## Calculated volume per atom and density of crystals that contain silver

Calculations with PET-OMAD-S+D3(BJ) in UPET gave the volume per atom and density of 16 crystals that contain silver. The table below shows the results. The column for mean atomic mass is taken from the formula of each crystal. It is not a calculated result.

\begin{tabular}{lrrrr}
\hline
crystal & structure & volume per atom (Å³) & mean atomic mass (u) & density (g/cm³) \\
\hline
AgI & wurtzite & 32.26 & 117.4 & 6.042 \\
K2LuAgI6 & Fm-3m & 38.37 & 112.2 & 4.857 \\
Na2LuAgI6 & Fm-3m & 38.04 & 109.0 & 4.759 \\
AgBr & wurtzite & 27.78 & 93.9 & 5.613 \\
YAgSe2 & P3m1 & 24.31 & 88.7 & 6.058 \\
Ca3Ag3SbAsP & P-6 & 20.09 & 74.6 & 6.166 \\
AgCl & CsCl type & 17.69 & 71.7 & 6.727 \\
Cs2VAgO4 & Cmc2\_1 & 19.03 & 61.1 & 5.330 \\
Na2In3AgS6 & C2/m & 19.27 & 57.6 & 4.959 \\
Cs4LiV2AgO8 & Cm & 18.29 & 54.8 & 4.972 \\
NaAgO & I4/mmm & 16.22 & 49.0 & 5.012 \\
Ag2CO3 & P6\_3/mmc & 12.95 & 46.0 & 5.895 \\
Ag2SO4 & Fddd & 13.04 & 44.5 & 5.673 \\
AlAgO2 & R-3m & 10.13 & 41.7 & 6.834 \\
Mg2AlAgS4 & I-42m & 20.95 & 39.0 & 3.088 \\
Li5AgCl6 & C2/m & 16.23 & 29.6 & 3.029 \\
\hline
\end{tabular}

Among these crystals, the volume per atom is largest for K2LuAgI6 and smallest for AlAgO2. The values are 38.37 Å³ and 10.13 Å³. Crystals with a higher mean atomic mass mostly have a larger volume per atom as well. AgCl goes against this tendency when set beside Mg2AlAgS4. Its mean atomic mass is higher (71.7 u against 39.0 u). Its volume per atom is smaller (17.69 Å³ against 20.95 Å³). The mean volume per atom is 36.22 Å³ for the 3 crystals that contain iodine. It is 18.15 Å³ for the rest.